**Crystals that contain zirconium compared by volume per atom and density of states near the Fermi level**

Tabulated are calculated volume per atom and density of states near the Fermi level (PW91, SIESTA) for 8 crystals that contain zirconium.

```json
[
  {"crystal": "ZrC", "structure": "rock salt", "volume per atom (Å³)": 13.109, "DOS within 0.2 eV of the Fermi level (states/eV per atom)": 0.15},
  {"crystal": "ZrHf2C2N", "structure": "P-3m1", "volume per atom (Å³)": 12.525, "DOS within 0.2 eV of the Fermi level (states/eV per atom)": 0.17},
  {"crystal": "ZrCo2Si6", "structure": "Immm", "volume per atom (Å³)": 14.615, "DOS within 0.2 eV of the Fermi level (states/eV per atom)": 0.23},
  {"crystal": "Zr2AlC", "structure": "P6_3/mmc", "volume per atom (Å³)": 17.508, "DOS within 0.2 eV of the Fermi level (states/eV per atom)": 0.34},
  {"crystal": "ZrHfCuP", "structure": "P2_1/m", "volume per atom (Å³)": 16.976, "DOS within 0.2 eV of the Fermi level (states/eV per atom)": 0.66},
  {"crystal": "ZrHfPdP", "structure": "P2_1/m", "volume per atom (Å³)": 18.129, "DOS within 0.2 eV of the Fermi level (states/eV per atom)": 0.71},
  {"crystal": "ZrIr3", "structure": "Cu3Au type", "volume per atom (Å³)": 15.773, "DOS within 0.2 eV of the Fermi level (states/eV per atom)": 0.72},
  {"crystal": "Zr2Ni", "structure": "I4/mcm", "volume per atom (Å³)": 18.356, "DOS within 0.2 eV of the Fermi level (states/eV per atom)": 1.09}
]
```

A larger volume per atom tends to go with a higher density of states near the Fermi level. Zr2AlC and ZrIr3 run against this trend. The volume per atom of Zr2AlC is larger (17.508 Å³ against 15.773 Å³), but its density of states near the Fermi level is lower (0.34 states/eV per atom against 0.72 states/eV per atom).